**Computed minimum optical phonon frequency, shear modulus, bulk modulus and elastic constant C13 in crystals of space group R-3m**

The table below lists the minimum optical phonon frequency, shear modulus, bulk modulus and elastic constant C13 of 9 crystals of space group R-3m. I calculated all values with PET-OMat-S in UPET.

```
crystal     min. optical phonon at Γ (cm⁻¹)  shear modulus (GPa)  bulk modulus (GPa)  C13 (GPa)
Sc4Ga2PtIr                             46.2                38.95              111.21      75.67
MgGeN2                                204.1               139.90              189.00      46.84
Al2Ni3P                              -107.7                57.45              160.20     102.00
Al2Co5Pt                               95.3                39.92              186.40     105.62
LaSm                                   33.4                13.49               26.99      14.31
NbSnH4                                -64.8                18.31               90.29      35.84
GeC                                   127.7               134.21              124.13     -21.45
NiPtSi4                                55.0                19.82              136.37     130.85
VAlC2                                 105.2               157.90              230.71     143.52
```

A higher shear modulus tends to come with a higher minimum optical phonon frequency here, although the pattern is not strict. There are exceptions, such as Al2Ni3P and NiPtSi4: Al2Ni3P has the higher shear modulus (57.45 GPa against 19.82 GPa), yet its minimum optical phonon frequency is lower (-107.7 cm⁻¹ against 55.0 cm⁻¹). The minimum optical phonon frequency ranges from -107.7 cm⁻¹ for Al2Ni3P up to 204.1 cm⁻¹ for MgGeN2. A word on reading the phonon frequencies below: any negative value is really an imaginary frequency shown with a minus sign. Such a frequency means that the structure is not stable in this form.